# Densities of states near the Fermi level for a set of crystals of two elements

Calculations with r2SCAN+rVV10 in VASP gave the densities of states near the Fermi level of 11 crystals of two elements, which are collected in this table. The calculations used structures previously relaxed with r2SCAN. The mean atomic mass in the table was not a result of the calculations but followed from the formula.

```
crystal	structure	DOS within 0.2 eV of the Fermi level (states/eV per atom)	mean atomic mass (u)
Ge5C	P3m1	0.07	62.5
In2Ru	Fddd	0.11	110.2
TaP	WC type	0.14	106.0
Si3C	C2	0.24	24.1
Hg2O	Pn-3m	0.28	139.1
NiSi	P2_13	0.31	43.4
NbMo2	P-3m1	0.50	94.9
Ni2Si	P6_3/mmc	0.55	48.5
AlRu7	P-6m2	0.76	91.8
Ta3W2	Fmmm	0.84	182.1
V3Au	Pm-3n	1.60	87.4
```

Within this table, no clear connection was found between the mean atomic mass of a crystal and its density of states near the Fermi level. The highest density of states near the Fermi level in the table, 1.60 states/eV per atom, was found for V3Au. The lowest, 0.07 states/eV per atom, was found for Ge5C.